**Table of distance to the site's neighbours and change in volume per atom for point defects in crystals that contain germanium**

Below are calculated values of distance to the site's neighbours and change in volume per atom for 7 point defects in crystals that contain germanium. All calculations used PBE in GPAW.

```
crystal,crystal structure,defect,mean distance to neighbours (Å),change in volume (%)
MnNiGe,P6_3/mmc,25% Au,2.90,10.911
Si2Ge5Sn,Cm,20% In,2.68,5.624
BeGeAs2,R3m,"Sb-doped, cell of 28 atoms",2.67,2.141
NiPtGe,I-4m2,20% Zn,2.65,2.220
Ge2TeS,Pm,"Sb-doped, +0.8% biaxial strain in the (001) plane, cell of 32 atoms",2.64,0.188
Si5Ge3,Pm,16.7% As,2.48,-0.035
Si3Ge,P3,"As-doped, cell of 36 atoms",2.48,0.029
```

MnNiGe with 25% Au has the largest change in volume per atom in the table, 10.911 %, and Si5Ge3 with 16.7% As the smallest, -0.035 %. Sorting by change in volume per atom shows a tendency: a larger change in volume per atom is usually paired with a larger distance to the site's neighbours. Compare NiPtGe with 20% Zn and Sb-doped BeGeAs2. The change in volume per atom is 2.220 % for NiPtGe with 20% Zn and 2.141 % for Sb-doped BeGeAs2, and the distance to the site's neighbours is 2.65 Å for NiPtGe with 20% Zn and 2.67 Å for Sb-doped BeGeAs2. The crystal with the larger change in volume per atom thus has the smaller distance to the site's neighbours, against the tendency.